Calculated electron–phonon coupling constant and minimum optical phonon frequency of crystals that contain silicon

We calculate the electron–phonon coupling constant and minimum optical phonon frequency of 12 crystals that contain silicon with PBEsol, using the unnamed code, and collect the results in the table below.

| crystal | electron–phonon coupling λ | min. optical phonon at Γ (cm⁻¹) |
|---|---|---|
| VMoSi4 (C2/m) | 0.20 | 229.66 |
| WMoSi4 (Cmmm) | 0.09 | 176.24 |
| TiNiSi4 (R-3m) | 0.28 | 157.08 |
| Pt2Si (I4/mmm) | 0.26 | 136.62 |
| TaW2Si6 (Fmmm) | 0.22 | 128.73 |
| Ti2TaSi6 (C222) | 0.23 | 117.55 |
| VMo2SiC4 (P3m1) | 0.75 | 113.86 |
| HfTaSi (Ima2) | 0.37 | 109.69 |
| HfTiSi (P4/nmm) | 0.44 | 108.33 |
| Cu2Si (P-62m) | 0.32 | 87.76 |
| TiPtSiGe (Pmn2_1) | 0.28 | 85.04 |
| PdPtSiGe (Pmn2_1) | 0.38 | 67.35 |

Crystals with a higher minimum optical phonon frequency mostly have a smaller electron–phonon coupling constant. Compare VMo2SiC4 with TiPtSiGe: VMo2SiC4 has the higher minimum optical phonon frequency, 113.86 cm⁻¹ against 85.04 cm⁻¹, while its electron–phonon coupling constant of 0.75 is larger than the 0.28 of TiPtSiGe. A further case is TiNiSi4, which has a higher minimum optical phonon frequency than Ti2TaSi6 (157.08 cm⁻¹ and 117.55 cm⁻¹) but an electron–phonon coupling constant that is larger than the one for Ti2TaSi6 (0.28 versus 0.23). Averaging the minimum optical phonon frequency gives 173.25 cm⁻¹ over the 3 crystals that contain molybdenum and 110.91 cm⁻¹ over the others.